**Crystals that contain sulfur compared by effective hole masses**

The table lists the effective hole masses of 11 crystals that contain sulfur, calculated with r2SCAN in GPAW 26.7.0. All crystal structures had first been relaxed with r2SCAN+D3(BJ). The mean atomic mass follows directly from the formula and is not a calculated value.

| crystal | structure | mean atomic mass (u) | hole mass (mₑ) |
|---|---|---|---|
| Al7GaTe3Se3S2 | Pm | 58.9 | 0.34 |
| Al5Ga3Te3Se3S2 | Pm | 64.2 | 0.35 |
| Al2Ga6Te3Se3S2 | Pm | 72.3 | 0.38 |
| NbSeSBr2 | C2/m | 72.7 | 1.82 |
| Hf2SnS6 | C2/m | 74.2 | 0.93 |
| ZrPt3S8 | P-3m1 | 77.7 | 1.92 |
| Ga2In2Se3S | Cm | 79.8 | 0.29 |
| AgBiSCl2 | Cmcm | 84.0 | 0.87 |
| Sn4TeSe4S3 | P3m1 | 84.5 | 0.65 |
| WSeS | P-3m1 | 98.3 | 0.75 |
| Pt2SnSe4S2 | C2 | 98.8 | 0.69 |

Of these, ZrPt3S8 has the largest effective hole mass (1.92 mₑ) and Ga2In2Se3S the smallest effective hole mass (0.29 mₑ). Sorting by mean atomic mass does not sort the crystals by effective hole mass in any clear way. Al2Ga6Te3Se3S2 and NbSeSBr2 have nearly the same mean atomic mass (72.3 u and 72.7 u), but their effective hole mass differs clearly: 0.38 mₑ against 1.82 mₑ.